### A look at Poisson's ratio, shear modulus and net spin moment per atom in crystals that contain caesium

The table below lists the Poisson's ratio, shear modulus and net spin moment per atom of 7 crystals that contain caesium, all calculated with PBEsol in VASP 6.6.1.

| crystal | Poisson's ratio | shear modulus (GPa) | net moment per atom (μB) |
|---|---|---|---|
| CsMnH3 (cubic perovskite) | 0.20 | 30.4 | 0.000 |
| CsCrS2 (R-3m) | 0.25 | 36.2 | 0.750 |
| Cs2ReCl6 (Fm-3m) | 0.26 | 6.5 | 0.333 |
| Cs2MnCl6 (Fm-3m) | 0.27 | 6.6 | 0.333 |
| Cs2MoCl6 (Fm-3m) | 0.29 | 5.6 | 0.222 |
| CsRbKCrF6 (F-43m) | 0.31 | 17.6 | 0.300 |
| Cs2NiO2 (I4/mmm) | 0.33 | 10.1 | 0.400 |

CsCrS2 has the largest net spin moment per atom in the table, at 0.750 μB, and CsMnH3 the smallest, at 0.000 μB. Knowing the net spin moment per atom of a crystal here tells you little about its shear modulus.